## Crystals that contain nitrogen: formation energy, volume per atom and extinction coefficient at 589 nm

For 6 crystals that contain nitrogen, formation energy, volume per atom and extinction coefficient at 589 nm were computed at the r2SCAN level using VASP and are summarized in the table.

\begin{tabular}{lrrrr}
\hline
crystal & structure & formation energy (eV/atom) & volume per atom (Å³) & extinction coefficient at 589 nm \\
\hline
Lu5YAl2N2 & I4/mmm & -1.0729 & 20.1 & 3.1 \\
Zr2TiNbN2 & Amm2 & -1.3229 & 14.5 & 2.8 \\
Zr2HfTiN2 & Amm2 & -1.4031 & 15.0 & 2.5 \\
Al3B3SbP2N3 & P31m & -0.6911 & 12.3 & 0.1 \\
SiN2 & Pa-3 & -0.6778 & 7.3 & 0.0 \\
SiC2N4 & Pn-3m & -0.2836 & 20.9 & 0.0 \\
\hline
\end{tabular}

In most cases the extinction coefficient at 589 nm is lower where the formation energy is higher. Compared with Zr2HfTiN2, Lu5YAl2N2 has a higher formation energy (-1.0729 eV/atom against -1.4031 eV/atom), while its extinction coefficient at 589 nm is higher (3.1 against 2.5).